Band gap and mean nearest-neighbour distance of crystals of space group Pmm2 that contain phosphorus

This entry covers 12 crystals of space group Pmm2 that contain phosphorus. Their band gap and mean nearest-neighbour distance come from rev-vdW-DF2 calculations run in VASP.

<table>
<tr><th>crystal</th><th>band gap (eV)</th><th>mean nearest-neighbour distance (Å)</th></tr>
<tr><td>GaB3PN3</td><td>1.546</td><td>1.553</td></tr>
<tr><td>InB7P8</td><td>0.000</td><td>1.904</td></tr>
<tr><td>AlB7P8</td><td>0.225</td><td>1.890</td></tr>
<tr><td>GaBPN</td><td>0.000</td><td>1.783</td></tr>
<tr><td>B2PN</td><td>1.299</td><td>1.563</td></tr>
<tr><td>AlGaPN</td><td>0.000</td><td>2.075</td></tr>
<tr><td>FeCoPI</td><td>0.000</td><td>2.248</td></tr>
<tr><td>AlB3P4</td><td>0.802</td><td>1.903</td></tr>
<tr><td>ScB7P8</td><td>0.000</td><td>1.920</td></tr>
<tr><td>FeCoPBr</td><td>0.000</td><td>2.208</td></tr>
<tr><td>GaB3P2N2</td><td>0.423</td><td>1.619</td></tr>
<tr><td>Al4B4PN7</td><td>1.498</td><td>1.609</td></tr>
</table>

The mean nearest-neighbour distance ranges from 1.553 Å for GaB3PN3 up to 2.248 Å for FeCoPI. A larger mean nearest-neighbour distance tends to come with a smaller band gap in this table. It does not hold for AlB3P4 and GaBPN. Here the crystal with the larger mean nearest-neighbour distance, AlB3P4 (1.903 Å against 1.783 Å), is also the one whose band gap is larger (0.802 eV against 0.000 eV). InB7P8 and AlB3P4 have nearly the same mean nearest-neighbour distance (1.904 Å and 1.903 Å) but clearly different band gaps (0.000 eV and 0.802 eV). Whether all of these crystals can be made is not something these calculations show. A few of them exist only on paper.